### Ionisation energy, band gap and electron affinity of films with (100) faces

The table lists the ionisation energy, band gap and electron affinity of 10 films with (100) faces, as calculated with LDA in CP2K 2026.2. The calculations were done on structures that had previously been relaxed with PBE.

```
crystal,crystal structure,film,ionisation energy (eV),band gap (eV),electron affinity (eV)
CO2(100),P4_12_12,8.2 Å,9.6,4.98,4.67
KLaTi2O6(100),I-42m,5.5 Å,5.2,2.92,2.31
TiO2(100),C2/m,11.8 Å,7.8,2.67,5.17
Ga2O3(100),C2/m,6.1 Å,7.5,1.87,5.63
K2CdSiSe4(100),I-4,7.5 Å,5.3,1.41,3.87
Ga5AsP4(100),Imm2,7.9 Å,5.4,1.15,4.23
Al2AsP(100),P-4m2,13.9 Å,5.5,0.86,4.66
GaInTeSe(100),C2,12.7 Å,5.2,0.75,4.49
Al3Ga2InSb6(100),C2,6.7 Å,5.1,0.37,4.73
In5Sb3As2(100),I-4m2,6.9 Å,4.8,0.21,4.55
```

In general, the band gap is larger where the ionisation energy is higher. Al2AsP(100) and KLaTi2O6(100) go against this. Although the ionisation energy of Al2AsP(100) (5.5 eV) is higher than that of KLaTi2O6(100) (5.2 eV), a smaller band gap is obtained for Al2AsP(100): 0.86 eV against 2.92 eV.